For this numerical experiment the densities of 10 crystals of space group P6_3/mmc were calculated with r2SCAN, using VASP 6.6.1, and the results are collected in the following table. The mean atomic mass listed for each crystal follows from its formula alone and does not come from the calculations.

| crystal | mean atomic mass (u) | density (g/cm³) |
|---|---|---|
| AlN | 20.49 | 3.51 |
| Sc | 44.96 | 2.74 |
| Ga3As | 71.02 | 6.33 |
| WSe2 | 113.93 | 8.69 |
| AlAs | 50.95 | 3.85 |
| P | 30.97 | 3.48 |
| NaH | 12.00 | 1.23 |
| AlP | 28.98 | 2.46 |
| InSb | 118.29 | 5.77 |
| MgTe | 75.95 | 3.96 |

The density of WSe2, 8.69 g/cm³, is the highest in the set, whereas that of NaH, 1.23 g/cm³, is the lowest. On the whole, the density is higher where the mean atomic mass is higher, even if not every pair of crystals follows this pattern. Not all crystals follow the trend, as Sc and AlN show. The mean atomic mass is higher for Sc (44.96 u versus 20.49 u), but the density of Sc, 2.74 g/cm³, is lower than that of AlN, 3.51 g/cm³. The comparison of Sc and AlN shows that heavier atoms do not by themselves mean a higher density. The atoms of Sc take up more room, 27.3 Å³ against 9.7 Å³ per atom, and since density is mean atomic mass over volume per atom, this makes Sc the less dense crystal. The series AlN 3.51 g/cm³, AlP 2.46 g/cm³, AlAs 3.85 g/cm³ differs only in one element, which moves down a group of the periodic table, but the density follows no steady trend along it.